The formation energy and net spin moment per atom below were calculated for 12 crystals of space group Amm2 with PBE, using VASP. The mean atomic mass is not a calculated result. It follows from the formula.

| crystal | formation energy (eV/atom) | net moment per atom (μB) | mean atomic mass (u) |
|---|---|---|---|
| VWO5 | -2.16 | 0.12 | 45 |
| ZrMnAl | -0.35 | 0.29 | 58 |
| Zr2Cr3Fe | -0.07 | 0.13 | 66 |
| Mn5Rh8C4 | 0.26 | 0.30 | 67 |
| Fe6Sn5B2 | 0.00 | 0.00 | 73 |
| MnRu11C4 | 0.28 | 0.15 | 76 |
| TaNbV2Ni2 | -0.20 | 0.00 | 82 |
| Fe4RuMo10 | 0.03 | 0.17 | 86 |
| HfMnAl | -0.35 | 0.00 | 87 |
| HfAlFe | -0.42 | 0.41 | 87 |
| Fe2CoPt | -0.09 | 1.87 | 91 |
| Ni4Ag3Sn11 | -0.04 | 0.00 | 104 |

In this table, formation energy and net spin moment per atom show no clear relation.